The table below lists 10 crystals that contain mercury with their formation energy and band gap, all of them calculated with PBEsol in GPAW.

```
crystal	structure	formation energy (eV/atom)	band gap (eV)
Au2HgSiTeSe3	Cm	-0.11	0.0
ZnHgAs	half-Heusler	0.21	0.0
Hg4Te3Se	P-43m	-0.18	0.0
Sr2InCdHg4	R-3m	-0.44	0.0
Cd3HgSe2S2	P3m1	-0.49	0.2
Cd5HgSeS5	P3m1	-0.55	0.4
ZnHgS2	Pmn2_1	-0.50	0.5
Hg2Pb2TeSe3	Pm	-0.29	0.6
Mg3CdHgSe4S	Pm	-0.91	0.7
Cs4Hg2Te3S	Pm	-0.79	1.7
```

If you split the table, the 5 crystals that contain sulfur come to a mean band gap of 0.7 eV, and the rest to 0.1 eV. If you sort by band gap, the formation energies tend to drop as you go, so a larger band gap mostly goes with a lower formation energy. Compare Hg2Pb2TeSe3 with Cd3HgSe2S2. The band gap is larger for Hg2Pb2TeSe3 (0.6 eV against 0.2 eV), but the formation energy of Hg2Pb2TeSe3 is higher (-0.29 eV/atom against -0.49 eV/atom). Some of these crystals exist only on paper, and calculations of this kind don't show whether all of them can be made.